## Minimum direct gap, longitudinal speed of sound, formation energy and minimum optical phonon frequency for crystals of space group P3m1

Below are 13 crystals of space group P3m1 with their minimum direct gap, longitudinal speed of sound, formation energy and minimum optical phonon frequency. Each value was computed in GPAW at the r2SCAN level.

```
crystal     minimum direct gap (eV)  longitudinal speed of sound (km/s)  formation energy (eV/atom)  min. optical phonon at Γ (cm⁻¹)
Si3Sn                          0.38                                 6.4                        0.15                               74
Si5Sn                          0.70                                 7.0                        0.11                               72
AlGa2SbAs2                     0.32                                 5.0                       -0.37                               51
HgCdTe2                        0.27                                 3.0                       -0.39                               24
Zn3HgTe4                       0.89                                 3.4                       -0.46                               23
ZnHgSe2                        0.31                                 3.4                       -0.53                               30
BaGaGeH                        0.51                                 4.3                       -0.59                              101
ZnCdHgSe3                      0.43                                 3.5                       -0.60                               23
MgCdHgTe3                      0.79                                 3.2                       -0.61                               23
Zn3HgSe4                       0.72                                 3.9                       -0.68                               26
MgHg2S3                        0.67                                 3.7                       -0.72                               23
ZnCdSe2                        1.22                                 3.9                       -0.77                               43
Mg3HgSe2S2                     1.61                                 4.4                       -1.22                               29
```

A higher longitudinal speed of sound usually goes with a higher minimum optical phonon frequency in this table. Compare Zn3HgTe4 and HgCdTe2. Zn3HgTe4 has the higher longitudinal speed of sound, 3.4 km/s against 3.0 km/s. Its minimum optical phonon frequency, 23 cm⁻¹, is still lower than the 24 cm⁻¹ of HgCdTe2. MgHg2S3 and ZnHgSe2 are another exception. MgHg2S3 has the higher longitudinal speed of sound, 3.7 km/s against 3.4 km/s. Yet its minimum optical phonon frequency is lower, 23 cm⁻¹ against 30 cm⁻¹. Mean longitudinal speed of sound: 3.6 km/s for the 8 crystals that contain mercury, 5.3 km/s for the others. The longitudinal speed of sound spans from 3.0 km/s for HgCdTe2 to 7.0 km/s for Si5Sn. Calculations like these do not tell whether a crystal can actually be made. Several of the crystals here exist only on paper.